This table contains the maximum shift of a host atom, defect formation energy and outward shift of the neighbours of 18 point defects in crystals that contain germanium. All values were obtained from calculations with PET-OMAD-S in UPET.

```
crystal	crystal structure	defect	max. shift of a host atom (Å)	defect formation energy (eV)	mean outward shift of neighbours (Å)
WMoSi2Ge2	P4mm	Ge-on-Si antisite (next to 5 Ge, 4 Mo and 1 W), cell of 24 atoms	0.0	0.53	0.019
Ta6GeSn	Pm-3	Ta-on-Sn antisite, cell of 32 atoms	0.0	0.07	-0.029
LiPd2Ge	Heusler	Ge vacancy, cell of 31 atoms	0.0	2.25	0.021
Ta3Ge	Pm-3n	Ge-on-Ta antisite, cell of 32 atoms	0.1	1.34	0.033
MoSiGe	I4mm	Mo vacancy, cell of 26 atoms	0.1	3.16	-0.016
HfGe2	Cmcm	Ge-on-Hf antisite, cell of 30 atoms	0.1	4.21	0.007
Ge4TeSe3	R3m	Ge vacancy (3-fold site), cell of 31 atoms	0.1	0.14	0.119
Ti2Si3Ge	C2	Ti vacancy (next to 3 Ge and 7 Si), cell of 35 atoms	0.1	3.77	-0.040
Ba5Ge3	P4/ncc	Ge vacancy (next to 1 Ge), cell of 31 atoms	0.2	0.22	-0.062
W5Si6Ge4	Cm	Ge vacancy (site 1 of 4), cell of 29 atoms	0.2	1.25	-0.046
GeTe	R3m	Ge-on-Te antisite, −1.6% biaxial strain in the (0001) plane, cell of 32 atoms	0.2	1.24	-0.185
Cs2HgGeCl6	Amm2	Cl vacancy (next to 1 Ge and 1 Hg), cell of 29 atoms	0.3	1.64	-0.040
Si2Ge5C	P3m1	Ge-on-C antisite, −0.5% biaxial strain in the (0001) plane, cell of 32 atoms	0.3	-1.88	0.339
Si3Ge5	Pmm2	Si vacancy (next to 3 Ge and 1 Si), +0.75% biaxial strain in the (100) plane, cell of 31 atoms	0.5	2.60	-0.387
Ge3Sn	P-4m2	Ge vacancy (next to 2 Ge and 2 Sn), cell of 31 atoms	0.6	1.48	-0.429
Si4Ge3Sn	P3m1	Si vacancy (site 4 of 4), cell of 31 atoms	0.6	2.54	-0.207
Si2Ge	Cm	Si vacancy (site 3 of 8), cell of 23 atoms	0.7	2.50	-0.222
SiGe4Sn3	P3m1	Ge vacancy (site 2 of 4), cell of 31 atoms	1.9	1.81	-0.506
```

Crystals with a larger outward shift of the neighbours tend to have a smaller maximum shift of a host atom, although the relation is not strict. The tendency does not hold for the Ge-on-C antisite in Si2Ge5C and the Ta-on-Sn antisite in Ta6GeSn. The outward shift of the neighbours is 0.339 Å for the Ge-on-C antisite in Si2Ge5C and −0.029 Å for the Ta-on-Sn antisite in Ta6GeSn, but the maximum shift of a host atom of the Ge-on-C antisite in Si2Ge5C, 0.3 Å, is larger than the 0.0 Å of the Ta-on-Sn antisite in Ta6GeSn. The mean outward shift of the neighbours is −0.293 Å for the 4 crystals that contain tin and −0.033 Å for those that do not.

Each defect is taken to be neutral, and its energy is calculated for the exchange of atoms with the pure elements.